The following table covers 11 crystals that contain scandium. Their minimum direct gap and effective hole mass are not measured values but results of PBEsol calculations that I carried out with CP2K 2026.2. The geometry of each crystal comes from a prior relaxation with PBE.

| crystal | structure | minimum direct gap (eV) | hole mass (mₑ) |
|---|---|---|---|
| Sc3In2N5 | R-3m | 1.8 | 0.400 |
| Sc4Al3InN8 | C2/m | 1.4 | 0.449 |
| Sc3TaO7 | Cmmm | 2.7 | 0.718 |
| LaYSc2O6 | R32 | 3.9 | 0.793 |
| LuScAl2O6 | Pmma | 3.7 | 1.222 |
| Y2ScAlN4 | P-42m | 0.8 | 1.242 |
| LaSc2AlO6 | R32 | 3.5 | 1.401 |
| ScAlB2N4 | P-42m | 2.6 | 1.489 |
| ScAlBi2O6 | P4/mmm | 0.9 | 1.563 |
| ScNbO4 | Cmmm | 2.1 | 2.058 |
| LuScTa2O8 | P2 | 4.0 | 2.211 |

In this table, the effective hole mass and the minimum direct gap show no clear relation to each other. The effective hole mass ranges from 0.400 mₑ for Sc3In2N5 to 2.211 mₑ for LuScTa2O8. Such calculations cannot establish that all of these crystals can be made. Some of them have only been described on paper.